The outward shift of the neighbours, defect formation energy and maximum shift of a host atom below were calculated for 16 platinum vacancies with PET-OMat-S, using UPET.

```
crystal     crystal structure                                      defect  mean outward shift of neighbours (Å)  defect formation energy (eV)  max. shift of a host atom (Å)
PtSn2                fluorite                Pt vacancy, cell of 23 atoms                                 -0.08                           0.5                          0.077
Pt7Ir                    Cmmm  Pt vacancy (site 2 of 3), cell of 31 atoms                                 -0.06                           0.7                          0.094
Hg4Pt                   Im-3m                Pt vacancy, cell of 24 atoms                                 -0.14                           0.7                          0.140
Pt                        fcc                Pt vacancy, cell of 26 atoms                                 -0.07                           0.8                          0.068
PdPt2                  I4/mmm                Pt vacancy, cell of 26 atoms                                 -0.06                           0.9                          0.079
BaPtSb                  P-6m2                Pt vacancy, cell of 23 atoms                                  0.00                           0.9                          0.021
PtRh                     R-3m                Pt vacancy, cell of 31 atoms                                 -0.05                           1.2                          0.085
PdPt                     R-3m                Pt vacancy, cell of 31 atoms                                 -0.06                           1.2                          0.066
PtTe                     R-3m                Pt vacancy, cell of 27 atoms                                 -0.18                           1.2                          0.621
Cu3Pt              Cu3Au type                Pt vacancy, cell of 31 atoms                                 -0.05                           1.3                          0.046
PdPtSi           half-Heusler                Pt vacancy, cell of 23 atoms                                  0.02                           1.8                          0.061
Ni2Pt                    Immm                Pt vacancy, cell of 26 atoms                                 -0.06                           1.8                          0.070
FeNiPt2                P4/mmm                Pt vacancy, cell of 31 atoms                                 -0.05                           1.9                          0.102
PtTe2               CdI2 type                Pt vacancy, cell of 26 atoms                                  0.03                           2.5                          0.051
NiPtIr2Si4                 Pm                Pt vacancy, cell of 31 atoms                                 -0.10                           2.6                          0.216
Fe12PdPt3              I4/mmm  Pt vacancy (site 2 of 2), cell of 31 atoms                                 -0.07                           2.8                          0.087
```

The Pt vacancy in PtTe2 has the largest outward shift of the neighbours in the table, 0.03 Å, and the Pt vacancy in PtTe the smallest outward shift of the neighbours, -0.18 Å. Maximum shift of a host atom and outward shift of the neighbours mostly run opposite: a larger maximum shift of a host atom usually comes with a smaller outward shift of the neighbours.

One exception is the Pt vacancy in FeNiPt2 compared with the Pt vacancy in Pt: a larger maximum shift of a host atom (0.102 Å against 0.068 Å), but a larger outward shift of the neighbours (-0.05 Å against -0.07 Å). The Pt vacancy in Pt7Ir and the Pt vacancy in PtSn2 are another exception: the Pt vacancy in Pt7Ir has the larger maximum shift of a host atom (0.094 Å against 0.077 Å), but its outward shift of the neighbours is larger (-0.06 Å against -0.08 Å). Only neutral defects are considered, and the pure elements serve as the source and sink for exchanged atoms.